The table below lists the gap between filled and empty levels and maximum shift of a host atom of 6 point defects in crystals that contain tellurium, which I calculated with PBE+D3(BJ) in SIESTA 5.4.2.

| crystal | crystal structure | defect | gap between filled and empty levels (eV) | max. shift of a host atom (Å) |
|---|---|---|---|---|
| Ga4Te3S | P3m1 | S-on-Te antisite (site 3 of 3), −2% biaxial strain in the (0001) plane, cell of 32 atoms | 0.504 | 0.1 |
| Bi3SbTe4Se2 | R3m | Se vacancy (site 1 of 2), cell of 29 atoms | 0.186 | 0.2 |
| Hg3Te2Se | P3m1 | Te vacancy (site 1 of 2), cell of 23 atoms | 0.089 | 1.1 |
| Te | P3_221 | C interstitial, cell of 28 atoms | 0.000 | 1.4 |
| Ga2TeS2 | I4_1md | Li interstitial, cell of 31 atoms | 0.000 | 0.3 |
| BiSbTe3 | – | Te-on-Sb antisite, sheet, cell of 20 atoms | 0.000 | 0.3 |

If we sort the table by maximum shift of a host atom, the S-on-Te antisite in Ga4Te3S comes at one end with 0.1 Å and the C interstitial in Te at the other with 1.4 Å. Where the maximum shift of a host atom is larger, the gap between filled and empty levels is mostly smaller. Compare the Te vacancy in Hg3Te2Se and the Li interstitial in Ga2TeS2. The maximum shift of a host atom is 1.1 Å for the Te vacancy in Hg3Te2Se and 0.3 Å for the Li interstitial in Ga2TeS2, the gap between filled and empty levels 0.089 eV and 0.000 eV. Here the crystal with the larger maximum shift of a host atom has the larger gap between filled and empty levels, contrary to the trend.